## Crystals with the Heusler structure: degree of spin polarisation near the Fermi level and Drude plasma energy

The table gives calculated values for 9 crystals with the Heusler structure. It shows the degree of spin polarisation near the Fermi level and Drude plasma energy. We used PBEsol in VASP for all of them.

| crystal | degree of spin polarisation (%) | Drude plasma energy (eV) |
|---|---|---|
| ZnCo2Ge | 21.1 | 4.28 |
| Co2MoGe | 30.1 | 4.10 |
| MnNi2Si | 30.7 | 5.81 |
| AlFeCo2 | 50.8 | 5.32 |
| AlCo2Ag | 67.6 | 4.47 |
| Fe2CoRh | 70.6 | 5.50 |
| MnFe2Ge | 94.5 | 2.64 |
| MnCo2Ge | 96.8 | 4.62 |
| MnCo2Si | 97.0 | 4.67 |

Looking at the Drude plasma energy and the degree of spin polarisation near the Fermi level together, we find no clear relation between them. The mean degree of spin polarisation near the Fermi level is 79.8 % for the 4 crystals that contain manganese. It is 48.0 % for the other crystals. Of all the crystals, MnCo2Si has the highest degree of spin polarisation near the Fermi level (97.0 %). ZnCo2Ge has the lowest degree of spin polarisation near the Fermi level (21.1 %).